### Table of volume per atom and formation energy for crystals of space group Fm-3m that contain tungsten

I calculated the volume per atom and formation energy of 9 crystals of space group Fm-3m that contain tungsten with r2SCAN in GPAW, and the table below lists the results. I took the mean atomic mass from the formula, not from the calculations.

| crystal | mean atomic mass (u) | volume per atom (Å³) | formation energy (eV/atom) |
|---|---|---|---|
| Ba2ZnWO6 | 62 | 13.5 | −2.68 |
| Ba2MgWS6 | 68 | 23.4 | −1.49 |
| Ba2ZnWS6 | 72 | 22.9 | −1.28 |
| K3W | 75 | 38.3 | 2.03 |
| TaCo6W | 90 | 11.5 | 0.03 |
| Ba2ZnWSe6 | 100 | 26.3 | −1.04 |
| Rh7W | 113 | 14.1 | −0.10 |
| In3W | 132 | 20.9 | 0.92 |
| Ir7W | 191 | 14.4 | −0.14 |

I get the smallest volume per atom for TaCo6W (11.5 Å³) and the largest volume per atom for K3W (38.3 Å³). The formation energy does not follow the volume per atom in any obvious way here. Down the group (Ba2ZnWO6 13.5 Å³, Ba2ZnWS6 22.9 Å³, Ba2ZnWSe6 26.3 Å³) the volume per atom climbs steadily, with no step going the other way.